Calculations with SevenNet-l3i5 in SevenNet gave the density and volume per atom of 18 crystals of space group Cm, which are collected in the table below.

| crystal | density (g/cm³) | volume per atom (Å³) |
|---|---|---|
| GaIn5Sb2As3P | 5.25 | 30.15 |
| Zn3Cd2Te3Se2 | 5.40 | 29.59 |
| SiGe3Sn4 | 5.22 | 28.66 |
| Ge2TeSe | 5.60 | 26.08 |
| ZrSi2SnO8 | 2.34 | 23.28 |
| Al3Ga3As5P | 4.16 | 23.14 |
| AlGa2InAsP3 | 4.10 | 22.74 |
| Mg2SnSe2O2 | 3.79 | 22.37 |
| NaLiY2S4 | 3.21 | 21.72 |
| Rb6AlGaO6 | 4.02 | 20.80 |
| Zn2SnO3 | 5.65 | 14.57 |
| Zn3CdO4 | 5.74 | 13.48 |
| ZnSnO3 | 5.83 | 13.22 |
| HfCdO3 | 8.76 | 12.85 |
| Al2InN3 | 4.74 | 12.31 |
| Mg2SiSnO6 | 3.99 | 12.12 |
| Al3Ga2CuO8 | 4.40 | 11.09 |
| MgHfO3 | 7.60 | 10.96 |

The volume per atom and the density did not appear to be related in any clear way for these crystals. The densities reported here were the mean atomic mass divided by the volume per atom, taken in u and Å³ respectively and multiplied by 1.6605 to give g/cm³. Of the crystals in the table, HfCdO3 had the highest density, at 8.76 g/cm³, and ZrSi2SnO8 the lowest, at 2.34 g/cm³. A mean density of 6.63 g/cm³ was found for the 3 crystals that contain cadmium, against 4.66 g/cm³ for the rest.